Numerical experiment: band gap, density of states near the Fermi level and surface energy of films with (11-20) faces that contain nitrogen

The following table gives the band gap, density of states near the Fermi level and surface energy of 10 films with (11-20) faces that contain nitrogen. The values are results of PBEsol calculations carried out in VASP.

```
crystal           crystal structure   film  band gap (eV)  DOS within 0.2 eV of the Fermi level (states/eV per atom)  surface energy (J/m²)
Hf2Ti2C3N(11-20)               R-3m  4.7 Å            0.0                                                       0.42                    3.7
ZrTiN2(11-20)                 P-6m2  6.1 Å            0.0                                                       0.58                    2.7
TaNb3N4(11-20)                P-6m2  7.4 Å            0.0                                                       0.49                    2.9
WN(11-20)                  wurtzite  8.7 Å            0.0                                                       0.57                    1.7
TaNbCN(11-20)                   R3m  7.8 Å            0.0                                                       0.42                    3.0
HfTiN2(11-20)                 P-6m2  7.6 Å            0.0                                                       0.61                    3.0
TiMoN2(11-20)                 P-6m2  7.1 Å            0.0                                                       0.66                    2.9
NbMoN2(11-20)                 P-6m2  8.7 Å            0.0                                                       0.41                    2.4
TiNbN2(11-20)                 P-6m2  4.4 Å            0.0                                                       0.58                    2.9
HfN(11-20)                 wurtzite  3.5 Å            0.0                                                       0.48                    1.1
```

Of the crystals in the table, Hf2Ti2C3N(11-20) has the highest surface energy, at 3.7 J/m², and HfN(11-20) the lowest, at 1.1 J/m². No clear relation between the density of states near the Fermi level and the surface energy appears in this table.